Calculated formation energy and density for 10 crystals that contain thallium (r2SCAN+D3(BJ), VASP). Unlike the other columns, the mean atomic mass follows from the formula alone.

| crystal | mean atomic mass (u) | formation energy (eV/atom) | density (g/cm³) |
|---|---|---|---|
| NbTlTe2Se2 (P-6m2) | 118.4 | −0.1511 | 7.64 |
| Tl2Pt4Bi3I3 (Cm) | 183.1 | −0.3374 | 10.66 |
| GaTlTeSe (P-3m1) | 120.2 | −0.2911 | 6.59 |
| TlAgO2 (R-3m) | 86.1 | −0.5924 | 8.86 |
| GaTlTeSe (P6_3mc) | 120.2 | −0.2887 | 6.57 |
| Ga2Tl2TeSe3 (P3m1) | 114.1 | −0.3589 | 6.54 |
| GaTlS2 (P-6m2) | 84.6 | −0.4890 | 5.75 |
| Tl8TeSe4S3 (P3m1) | 135.9 | −0.2190 | 7.33 |
| Ga3Tl3TeSe5 (Cm) | 112.1 | −0.4319 | 6.50 |
| AlGa2Tl3TeSe5 (Cm) | 108.5 | −0.4734 | 6.30 |

In crystals whose mean atomic mass is higher, the formation energy is mostly higher. Against the trend, Tl2Pt4Bi3I3 has a formation energy of −0.3374 eV/atom, lower than the −0.1511 eV/atom of NbTlTe2Se2, even though its mean atomic mass of 183.1 u is higher than the 118.4 u of NbTlTe2Se2. Split by whether they contain selenium: 7 crystals do, with a mean formation energy of −0.3163 eV/atom, and the rest average −0.4729 eV/atom.